We calculated the distance to the site's neighbours, maximum atomic spin moment, change in volume per atom and gap between filled and empty levels of 6 point defects in crystals that contain tin with HSE06, using the unnamed plane-wave code, and the results are collected in the table.

| crystal | crystal structure | defect | mean distance to neighbours (Å) | max. spin moment of an atom (μB) | change in volume (%) | gap between filled and empty levels (eV) |
|---|---|---|---|---|---|---|
| Sr2SnO4 | Cmce | Ga-doped, cell of 28 atoms | 1.99 | 0.32 | -1.71 | 0.6 |
| BeAg2SnSe4 | I-4 | Bi-doped, cell of 32 atoms | 2.51 | 0.22 | 1.82 | 0.6 |
| SnO2 | P4_2/mnm | As-doped, cell of 24 atoms | 2.44 | 0.46 | 7.08 | 1.0 |
| SnS2 | Fd-3m | Mo-doped, cell of 48 atoms | 2.46 | 1.50 | -0.32 | 1.1 |
| Ba2SnO4 | I4/mmm | Nb-doped, cell of 35 atoms | 2.06 | 0.54 | 0.07 | 1.3 |
| BaAu2SnS4 | C222_1 | V-doped, cell of 32 atoms | 2.24 | 1.05 | -0.75 | 1.5 |

On the whole, crystals with a larger gap between filled and empty levels also have a larger maximum atomic spin moment, though the pattern is not without exceptions. Nb-doped Ba2SnO4 does not fit this tendency: its gap between filled and empty levels is larger than that of Mo-doped SnS2 (1.3 eV against 1.1 eV), yet its maximum atomic spin moment is smaller (0.54 μB against 1.50 μB).